Data brief: minimum direct gaps of crystals that contain scandium

Below are minimum direct gaps of 11 crystals that contain scandium. None of the values is measured. They were computed in VASP with PBEsol. Before these calculations, each structure was relaxed with PBE. The mean atomic mass is not a calculated result. It follows from the formula.

| crystal | structure | minimum direct gap (eV) | mean atomic mass (u) |
|---|---|---|---|
| Cs2ScInI6 | Fm-3m | 1.939 | 119 |
| Sr2ScTaO6 | P4/mmm | 1.448 | 50 |
| ScNbO4 | I4_1/a | 3.535 | 34 |
| YMgScO4 | Aem2 | 3.572 | 32 |
| Sc2AlInO6 | R3 | 3.795 | 33 |
| Sc4InN5 | C2/m | 1.312 | 36 |
| ScAl2N3 | P-3m1 | 2.477 | 23 |
| Sc2GaInN4 | P3m1 | 1.278 | 41 |
| ScAl3N4 | P-43m | 3.582 | 23 |
| BaSc2HfO6 | P4/mmm | 1.550 | 50 |
| ScNbO4 | P-4m2 | 2.121 | 34 |

The largest minimum direct gap belongs to Sc2AlInO6, at 3.795 eV. The smallest belongs to Sc2GaInN4, at 1.278 eV. The trend is negative. A larger minimum direct gap usually comes with a lower mean atomic mass. Cs2ScInI6 and Sc4InN5 form an exception. Cs2ScInI6 has a larger minimum direct gap (1.939 eV against 1.312 eV). Its mean atomic mass is higher all the same (119 u against 36 u).

These are calculated crystals. Some have not been made and exist only on paper. The calculations do not show which can be.